**Table of change in volume per atom and distance to the site's neighbours for point defects in crystals that contain sulfur**

The table lists the change in volume per atom and distance to the site's neighbours of 15 point defects in crystals that contain sulfur, calculated with PBEsol in CP2K.

```json
[
  {"crystal": "Zn5TeS4", "crystal structure": "I-4m2", "defect": "25% I", "change in volume (%)": 14.7, "mean distance to neighbours (Å)": 2.8977},
  {"crystal": "Li3BS3", "crystal structure": "Pnma", "defect": "Ge-doped, cell of 28 atoms", "change in volume (%)": -3.7, "mean distance to neighbours (Å)": 2.2696},
  {"crystal": "TiSnS4", "crystal structure": "Imma", "defect": "Bi-doped, cell of 36 atoms", "change in volume (%)": 2.0, "mean distance to neighbours (Å)": 2.7733},
  {"crystal": "Pd3Pb2S2", "crystal structure": "R-3m", "defect": "25% As", "change in volume (%)": -3.0, "mean distance to neighbours (Å)": 2.6414},
  {"crystal": "BaAg2S2", "crystal structure": "C2/m", "defect": "25% As, −3% biaxial strain in the (10-10) plane", "change in volume (%)": 1.7, "mean distance to neighbours (Å)": 2.6046},
  {"crystal": "Pb2SeS", "crystal structure": "P4/mmm", "defect": "Ag-doped, cell of 32 atoms", "change in volume (%)": -2.3, "mean distance to neighbours (Å)": 2.9255},
  {"crystal": "GePbTeS", "crystal structure": "R3m", "defect": "Bi-doped, cell of 28 atoms", "change in volume (%)": -0.4, "mean distance to neighbours (Å)": 2.8345},
  {"crystal": "SnS2", "crystal structure": "Fd-3m", "defect": "Br-doped, cell of 24 atoms", "change in volume (%)": 1.5, "mean distance to neighbours (Å)": 2.9319},
  {"crystal": "ZnCuTeS", "crystal structure": "R3m", "defect": "25% Sb", "change in volume (%)": 5.9, "mean distance to neighbours (Å)": 2.6721},
  {"crystal": "Co3Sn2S2", "crystal structure": "R-3m", "defect": "12.5% Sb", "change in volume (%)": 0.1, "mean distance to neighbours (Å)": 2.7189},
  {"crystal": "ZnHgSeS", "crystal structure": "Pmm2", "defect": "25% Cl, +3% biaxial strain in the (001) plane", "change in volume (%)": 2.3, "mean distance to neighbours (Å)": 2.7456},
  {"crystal": "SnPbTeS", "crystal structure": "R3m", "defect": "As-doped, cell of 28 atoms", "change in volume (%)": -2.7, "mean distance to neighbours (Å)": 2.9913},
  {"crystal": "CdS", "crystal structure": "zinc blende", "defect": "Lu-doped, cell of 32 atoms", "change in volume (%)": 1.6, "mean distance to neighbours (Å)": 2.5467},
  {"crystal": "Hf2Sn2TeS7", "crystal structure": "Cm", "defect": "Zr-doped, cell of 24 atoms", "change in volume (%)": 0.4, "mean distance to neighbours (Å)": 2.5488},
  {"crystal": "Sr2ZnCu2S2O2", "crystal structure": "I4/mmm", "defect": "25% Cl", "change in volume (%)": 5.4, "mean distance to neighbours (Å)": 2.9522}
]
```

In this table, the change in volume per atom and the distance to the site's neighbours show no clear relation. The largest distance to the site's neighbours belongs to As-doped SnPbTeS (2.9913 Å), the smallest distance to the site's neighbours to Ge-doped Li3BS3 (2.2696 Å).